### Calculated minimum optical phonon frequency and volume per atom of crystals that contain selenium

Below you will find 11 crystals that contain selenium, together with their minimum optical phonon frequency and volume per atom. These numbers were calculated using SIESTA and PBE+D3(BJ).

```
crystal     structure  min. optical phonon at Γ (cm⁻¹)  volume per atom (Å³)
HgPbTeSe          R3m                             13.3                  37.4
Mg2HgTe2Se       P3m1                             14.4                  31.7
Cd2HgSeS2        P3m1                             16.3                  26.7
CdHgTeSe         P3m1                             17.4                  32.2
Ga3InTeSe3       P3m1                             19.4                  27.5
GaSe            P-6m2                             21.4                  25.2
Ga2TeSe         P-6m2                             27.6                  27.9
InSe              R3m                             36.8                  29.8
Zn4SeS3          P3m1                             44.6                  20.1
MgZn3Se4         Pmm2                             57.0                  24.1
Mg2SeS           P3m1                             57.9                  24.5
```

Broadly speaking, where the minimum optical phonon frequency is higher, the volume per atom is smaller. Not every pair follows this. The volume per atom of InSe (29.8 Å³) is larger than that of Cd2HgSeS2 (26.7 Å³), even though InSe has a higher minimum optical phonon frequency, 36.8 cm⁻¹ against 16.3 cm⁻¹. These results do not show whether each crystal can be made in practice, and some of them are known only on paper.